The table lists the change in volume per atom, distance to the site's neighbours, density of states near the Fermi level and substitution energy of 8 cadmium-doped crystals. All values were calculated with PBEsol in VASP.

| crystal | crystal structure | defect | change in volume (%) | mean distance to neighbours (Å) | DOS within 0.4 eV of the Fermi level (states/eV per atom) | substitution energy (eV) |
|---|---|---|---|---|---|---|
| GeSb2Te4 | R-3m | Cd-doped, cell of 28 atoms | -0.644 | 2.9933 | 0.425 | -0.257 |
| MgZn2 | P6_3/mmc | Cd-doped, cell of 36 atoms | 0.042 | 3.0483 | 0.252 | 0.466 |
| CaMg3 | Fm-3m | Cd-doped, cell of 32 atoms | -1.040 | 3.1616 | 0.517 | -0.283 |
| InAgSe2 | R-3m | Cd-doped, cell of 28 atoms | -0.367 | 2.8199 | 0.390 | 0.486 |
| Ag3Sb | Pmm2 | Cd-doped, cell of 32 atoms | 0.765 | 3.0266 | 0.275 | -0.036 |
| NbZn3 | Cu3Au type | Cd-doped, cell of 32 atoms | 1.389 | 2.8014 | 0.360 | 0.673 |
| MgHfB4 | Pmmm | Cd-doped, cell of 24 atoms | 1.422 | 2.5542 | 0.202 | 2.316 |
| AlB2 | P6/mmm | Cd-doped, cell of 24 atoms | 4.065 | 2.4803 | 0.140 | 2.434 |

The table shows a trend. Where the change in volume per atom is larger, the density of states near the Fermi level is mostly lower. One exception is Cd-doped NbZn3. It has a larger change in volume per atom than Cd-doped MgZn2 (1.389 % against 0.042 %), but its density of states near the Fermi level is higher (0.360 states/eV per atom against 0.252 states/eV per atom). The change in volume per atom is largest for Cd-doped AlB2 and smallest for Cd-doped CaMg3. The values are 4.065 % and -1.040 %. The defects are neutral. Their energies are for atoms exchanged with the pure elements.